Table of calculated mean nearest-neighbour distance and band gap: sheets that contain sulfur

For 19 sheets that contain sulfur, the mean nearest-neighbour distance and band gap were calculated with PBE using Quantum ESPRESSO, and the results are given in the table.

```json
[
  {"crystal": "ZrHfSeSO4", "mean nearest-neighbour distance (Å)": 2.0136, "band gap (eV)": 0.81},
  {"crystal": "ZrHfSeS2O3", "mean nearest-neighbour distance (Å)": 2.0220, "band gap (eV)": 1.08},
  {"crystal": "MoS3", "mean nearest-neighbour distance (Å)": 2.1939, "band gap (eV)": 1.17},
  {"crystal": "TiCrS3", "mean nearest-neighbour distance (Å)": 2.3986, "band gap (eV)": 0.00},
  {"crystal": "Pb4SO3", "mean nearest-neighbour distance (Å)": 2.4046, "band gap (eV)": 1.51},
  {"crystal": "TiCrSeS2", "mean nearest-neighbour distance (Å)": 2.4136, "band gap (eV)": 0.00},
  {"crystal": "Nb2PdSeS5", "mean nearest-neighbour distance (Å)": 2.4312, "band gap (eV)": 0.00},
  {"crystal": "NbWS4", "mean nearest-neighbour distance (Å)": 2.4321, "band gap (eV)": 0.00},
  {"crystal": "WMoSeS3", "mean nearest-neighbour distance (Å)": 2.4328, "band gap (eV)": 1.69},
  {"crystal": "TaMoS4", "mean nearest-neighbour distance (Å)": 2.4368, "band gap (eV)": 0.00},
  {"crystal": "Ta2PdSe3S3", "mean nearest-neighbour distance (Å)": 2.4672, "band gap (eV)": 0.00},
  {"crystal": "HfMoS4", "mean nearest-neighbour distance (Å)": 2.4672, "band gap (eV)": 0.00},
  {"crystal": "TaS2", "mean nearest-neighbour distance (Å)": 2.4824, "band gap (eV)": 0.00},
  {"crystal": "Ta3SeS5", "mean nearest-neighbour distance (Å)": 2.4942, "band gap (eV)": 0.00},
  {"crystal": "BiSb3S6", "mean nearest-neighbour distance (Å)": 2.5171, "band gap (eV)": 0.91},
  {"crystal": "Al4Te2SeS", "mean nearest-neighbour distance (Å)": 2.5202, "band gap (eV)": 1.38},
  {"crystal": "TaSeS", "mean nearest-neighbour distance (Å)": 2.5216, "band gap (eV)": 0.00},
  {"crystal": "NbSeS", "mean nearest-neighbour distance (Å)": 2.5249, "band gap (eV)": 0.00},
  {"crystal": "BiSBr", "mean nearest-neighbour distance (Å)": 2.8543, "band gap (eV)": 1.74}
]
```

Within this set, the band gap cannot be inferred from the mean nearest-neighbour distance, as no clear trend connects the two. Nearly matching mean nearest-neighbour distances (2.5202 Å and 2.5216 Å) are found for Al4Te2SeS and TaSeS, yet their band gaps of 1.38 eV and 0.00 eV are clearly distinct.